Computed minimum optical phonon frequency and transverse speed of sound of crystals that contain indium

The table lists 9 crystals that contain indium together with their minimum optical phonon frequency and transverse speed of sound, calculated with SevenNet-0 in SevenNet.

| crystal | structure | min. optical phonon at Γ (cm⁻¹) | transverse speed of sound (km/s) |
|---|---|---|---|
| In2CuPSe2 | I-4m2 | 48.5 | 2.01 |
| GaInP2 | P-4m2 | 86.1 | 2.54 |
| InFe2Co4Ge | R-3m | 89.3 | 2.20 |
| Mg3In | Cu3Au type | 101.9 | 1.43 |
| ScInO3 | R-3c | −138.7 | 3.19 |
| In3As2P | Imm2 | 57.2 | 1.95 |
| Al3InO6 | Cm | 116.0 | 3.89 |
| GaIn2Sb3 | Cc | 38.9 | 1.55 |
| GaInAsN | I2_12_12_1 | 41.5 | 1.77 |

The highest transverse speed of sound in the table belongs to Al3InO6, with 3.89 km/s, and the lowest to Mg3In, with 1.43 km/s. The transverse speed of sound gives no reliable indication of the minimum optical phonon frequency in this set. Following the usual convention, an imaginary frequency is entered in the table as a negative number, and any such entry indicates that the structure in this form is not stable. Calculations of this kind do not establish whether all of these crystals can be made. Some of them exist only on paper.